Calculations with LDA in VASP supplied the effective hole mass and band gap shown here for 10 crystals of space group Cm that contain sulfur. Prior to these calculations, PBE+D3(BJ) was used to relax the structures. Unlike the other columns, the mean atomic mass comes directly from the formula, not from calculation.

```
crystal     hole mass (mₑ)  band gap (eV)  mean atomic mass (u)
ZrHf2Se3S3            0.33          0.352                    87
W2SeS3                0.68          0.815                    90
WMoTe2S2              0.87          0.416                   100
SnSeS                 0.74          0.600                    77
Hf2SeS3               0.37          0.535                    89
Mo3Se2S4              0.75          0.667                    64
W3MoS4O4              0.51          0.733                    70
Mo3TeSe4S             0.94          0.640                    85
WMoSe3S               0.85          0.715                    91
NbReSe2S2             0.77          0.411                    84
```

Among all entries, W2SeS3 shows the largest band gap (0.815 eV) and ZrHf2Se3S3 the smallest (0.352 eV). Here, mean atomic mass and band gap show no consistent connection.

Measured band gaps are usually larger than those calculated with LDA.